Table: outward shift of the neighbours and maximum shift of a host atom of point defects in crystals that contain zirconium

Runs in VASP 6.6.1 with r2SCAN gave the outward shift of the neighbours and maximum shift of a host atom of the 11 point defects in crystals that contain zirconium listed in the table.

```
crystal	crystal structure	defect	mean outward shift of neighbours (Å)	max. shift of a host atom (Å)
BaZrO3	cubic perovskite	Ba vacancy, cell of 39 atoms	0.1	0.116
ZrN	NiAs type	Zr vacancy, cell of 35 atoms	0.1	0.119
Ba2ZrTiO6	Fm-3m	O vacancy, cell of 29 atoms	0.1	0.102
ZrFe2	cubic Laves	Zr-on-Fe antisite, cell of 24 atoms	0.1	0.089
ZrTi4N5	C2/m	Zr-on-Ti antisite (site 1 of 2), cell of 30 atoms	0.1	0.064
ZrHfTiN3	P3m1	Zr-on-Ti antisite, cell of 24 atoms	0.1	0.058
Zr2HfTiO8	I-4	Hf-on-Zr antisite (8-fold site), cell of 24 atoms	0.0	0.024
Zr2TiPtSi4	Pm	Zr vacancy (14-fold site), cell of 31 atoms	0.0	0.442
Zr3TiC4	Pm-3m	Ti-on-Zr antisite, cell of 32 atoms	-0.1	0.052
ZrTiN	Pmn2_1	Ti-on-Zr antisite, cell of 24 atoms	-0.1	0.094
ZrNbO4	P-4m2	O vacancy (4-fold site), cell of 23 atoms	-0.4	0.453
```

Comparing the maximum shift of a host atom with the outward shift of the neighbours gave no clear pattern for this set. At the top of the range for maximum shift of a host atom stood the O vacancy in ZrNbO4 with 0.453 Å, and at the bottom stood the Hf-on-Zr antisite in Zr2HfTiO8 with 0.024 Å.